The following table gives the lattice parameter c and lattice parameter b for 11 crystals of space group Pmc2_1 that contain boron. Every entry is the result of a PET-OMat-S calculation performed with UPET 0.3.1.

| crystal | c (Å) | b (Å) |
|---|---|---|
| AlBN2 | 4.58 | 5.0283 |
| B2PN | 4.77 | 5.0437 |
| AlBPN | 5.02 | 5.7565 |
| FeCoB2 | 5.28 | 3.9448 |
| CoNiB2 | 5.31 | 3.9227 |
| FeNiB2 | 5.36 | 3.9434 |
| CrFeB2 | 5.48 | 4.1174 |
| FePtB2 | 5.81 | 4.1456 |
| AlBP2 | 5.85 | 6.2710 |
| HfTiB2 | 6.32 | 4.8000 |
| Fe2CoNiB4 | 7.31 | 5.7794 |

The lattice parameter b ranges from 3.9227 Å for CoNiB2 to 6.2710 Å for AlBP2. Between lattice parameter c and lattice parameter b the table shows no evident connection.